We calculated the density of states near the Fermi level, maximum shift of a host atom and maximum atomic spin moment of 7 carbon interstitials with PBE, using the unnamed plane-wave code, and collected the results in the table below.

| crystal | crystal structure | defect | DOS within 0.4 eV of the Fermi level (states/eV per atom) | max. shift of a host atom (Å) | max. spin moment of an atom (μB) |
|---|---|---|---|---|---|
| FeNiPt | Cm | C interstitial, cell of 37 atoms | 0.95 | 0.2 | 2.94 |
| Fe | I4/mmm | C interstitial, cell of 33 atoms | 1.22 | 0.1 | 1.79 |
| Mn3Fe3Ge2 | Amm2 | C interstitial, cell of 33 atoms | 0.91 | 0.1 | 2.03 |
| BaEuSi4 | P-3m1 | C interstitial, cell of 25 atoms | 0.74 | 0.7 | 6.66 |
| Ni3Pt | Cu3Au type | C interstitial, cell of 33 atoms | 1.46 | 0.1 | 0.69 |
| FeGe | P6/mmm | C interstitial, cell of 37 atoms | 0.72 | 1.1 | 1.81 |
| Ta4Co2N | Fd-3m | C interstitial, cell of 29 atoms | 0.88 | 0.1 | 0.65 |

The highest density of states near the Fermi level belongs to the C interstitial in Ni3Pt (1.46 states/eV per atom), the lowest density of states near the Fermi level to the C interstitial in FeGe (0.72 states/eV per atom). On the whole, the density of states near the Fermi level drops as the maximum shift of a host atom rises, though not in every case. The C interstitial in FeNiPt and the C interstitial in Ta4Co2N go against this. The C interstitial in FeNiPt has the larger maximum shift of a host atom (0.2 Å against 0.1 Å), yet its density of states near the Fermi level is higher (0.95 states/eV per atom against 0.88 states/eV per atom).